# Young's modulus, transverse speed of sound, longitudinal speed of sound and volume per atom of crystals of space group Pa-3 that contain oxygen

The table lists the Young's modulus, transverse speed of sound, longitudinal speed of sound and volume per atom of 8 crystals of space group Pa-3 that contain oxygen, calculated with PBEsol in VASP 6.6.1.

```
crystal  Young's modulus (GPa)  transverse speed of sound (km/s)  longitudinal speed of sound (km/s)  volume per atom (Å³)
TiO2                     282.4                               4.8                               9.307                  9.50
SiO2                     555.3                               7.1                              11.852                  7.37
GeO2                     384.0                               4.8                               8.336                  8.72
SnO2                     271.0                               3.8                               6.865                 11.17
PbO2                     157.3                               2.4                               4.743                 12.97
IrO2                     395.1                               3.4                               6.433                  9.66
HfO2                     284.1                               3.2                               6.228                 11.23
RuO2                     415.2                               4.5                               8.196                  9.32
```

The largest volume per atom in the table belongs to PbO2, 12.97 Å³, the smallest to SiO2, 7.37 Å³. As a rule, where the volume per atom is larger, the transverse speed of sound is lower. TiO2 and RuO2 run against this: TiO2 has the larger volume per atom (9.50 Å³ against 9.32 Å³), yet its transverse speed of sound is higher (4.8 km/s against 4.5 km/s). In the series SiO2 7.37 Å³, GeO2 8.72 Å³, SnO2 11.17 Å³, PbO2 12.97 Å³, one element moves down its group and the volume per atom rises at each step.